**Results for crystals that contain tin: volume per atom and density**

For this sheet I ran r2SCAN+D4 calculations in VASP 6.6.1 on 9 crystals that contain tin. The table gives the resulting volume per atom and density. The column of mean atomic mass needs no calculation, since the formula determines it.

```
crystal	structure	volume per atom (Å³)	mean atomic mass (u)	density (g/cm³)
SnO2	Pnnm	12.1	50.24	6.9
SnS2	CdI2 type	23.3	60.94	4.3
ZnSn2N2	P-4m2	17.3	66.16	6.4
SnO	P4/nmm	17.3	67.35	6.5
SrGaSnH	P3m1	21.8	69.27	5.3
SnSe2	CdI2 type	26.5	92.22	5.8
SnSe	rock salt	26.7	98.84	6.1
SnTe	rock salt	32.0	123.16	6.4
SnTe	zinc blende	45.5	123.16	4.5
```

In most cases, the crystal with the larger volume per atom also has the higher mean atomic mass. I note an exception in SnS2 and SnO: SnS2 has the larger volume per atom (23.3 Å³, against 17.3 Å³ for SnO), while its mean atomic mass of 60.94 u is lower than the 67.35 u of SnO. I find the largest volume per atom for SnTe (zinc blende) (45.5 Å³) and the smallest for SnO2 (12.1 Å³).